Table of bulk modulus, Young's modulus, volume per atom and Poisson's ratio for crystals of space group I-4m2 that contain arsenic

The following table holds calculated values of the bulk modulus, Young's modulus, volume per atom and Poisson's ratio for 13 crystals of space group I-4m2 that contain arsenic. The calculations were done with PET-OMat-S in UPET 0.3.1.

```
crystal,bulk modulus (GPa),Young's modulus (GPa),volume per atom (Å³),Poisson's ratio
Al2InAsN2,109.93,129.50,15.985,0.3037
B8BiSb3As4,105.27,206.17,16.436,0.1736
Al2CuAsS2,74.77,93.10,20.219,0.2925
AlGa2AsP2,72.07,111.19,21.786,0.2429
Al3As2P,71.93,104.60,22.610,0.2564
AlGa2As2P,66.43,102.41,22.703,0.2431
Ga2AgAsS2,59.05,67.96,22.844,0.3082
Al2GaSbAs2,56.99,84.12,25.788,0.2540
Al2AgAsSe2,55.23,61.72,24.765,0.3138
AlIn2As3,53.80,73.94,27.426,0.2709
Al3Sb2As,53.67,78.71,27.880,0.2556
Ga2AgAsSe2,52.31,59.77,25.237,0.3096
In5SbAs4,45.62,60.17,30.991,0.2802
```

The highest Poisson's ratio in the table is found for Al2AgAsSe2 (0.3138), and the lowest for B8BiSb3As4 (0.1736). Where the Poisson's ratio is higher, the Young's modulus is mostly lower. An exception is seen with Al2InAsN2 and Al2GaSbAs2: Al2InAsN2 has the higher Poisson's ratio (0.3037 against 0.2540), yet its Young's modulus (129.50 GPa) is higher than that of Al2GaSbAs2 (84.12 GPa).